# A table of density of states near the Fermi level and work function for films that contain sulfur

For 11 films that contain sulfur, the density of states near the Fermi level and work function were computed with PBE in VASP 6.6.1, and the results appear in the table.

```
crystal            crystal structure                     film  DOS within 0.2 eV of the Fermi level (states/eV per atom)  work function (eV)
Ge3S2O4(001)                       –    9 Å, S at the surface                                                       0.08                4.62
YInPb2P2S2(110)                    –  12 Å, In at the surface                                                       0.25                4.49
GeBi2Te2S2(10-11)               R-3m                    3.5 Å                                                       0.31                4.33
MnS(001)                   rock salt                    5.1 Å                                                       0.37                4.31
ReMoTe2S2(110)                  Imm2                    5.1 Å                                                       0.40                4.61
ZnCuS4(001)                   P2_1/c                    8.9 Å                                                       0.42                5.24
RuCS(100)                     Pmn2_1                    7.1 Å                                                       0.43                4.69
Zr2CS(11-20)                P6_3/mmc                    3.4 Å                                                       0.62                3.99
TeS(010)                           –    9 Å, S at the surface                                                       0.68                5.58
VNi2S2(10-11)                      –    8 Å, V at the surface                                                       0.82                3.74
ZnCuS2(010)                   Pmc2_1                    6.5 Å                                                       0.92                5.76
```

The work functions did not follow the densities of states near the Fermi level in any evident way. At one end of the range was ZnCuS2(010), with a density of states near the Fermi level of 0.92 states/eV per atom. At the other was Ge3S2O4(001), with 0.08 states/eV per atom.